Calculated with rSCAN in GPAW 26.7.0, the ionisation energy, band gap and electron affinity of 11 single layers that contain chlorine are collected in the table below. The crystal structures were relaxed beforehand with PBEsol.

| crystal | ionisation energy (eV) | band gap (eV) | electron affinity (eV) |
|---|---|---|---|
| CoClO | 6.3 | 0.672 | 5.65 |
| In4Br3Cl | 5.0 | 2.429 | 2.56 |
| In4BrCl3 | 5.3 | 2.775 | 2.51 |
| MnCdBr2Cl2 | 6.7 | 2.829 | 3.87 |
| MnCdCl4 | 6.8 | 2.981 | 3.82 |
| InCl | 5.5 | 3.023 | 2.49 |
| CaHgCl4 | 8.1 | 3.307 | 4.80 |
| BiCl3 | 8.0 | 3.798 | 4.22 |
| InCl3 | 8.6 | 4.618 | 3.99 |
| CaZnCl4 | 8.4 | 4.907 | 3.45 |
| YCl3 | 8.8 | 5.649 | 3.16 |

Where the band gap is larger, the ionisation energy is usually higher too. In4BrCl3 and CoClO run against this tendency: In4BrCl3 has the larger band gap (2.775 eV against 0.672 eV), yet its ionisation energy is lower, 5.3 eV against 6.3 eV. For the rest of the table the mean ionisation energy is 7.6 eV, compared with 5.7 eV for the 3 crystals that contain bromine.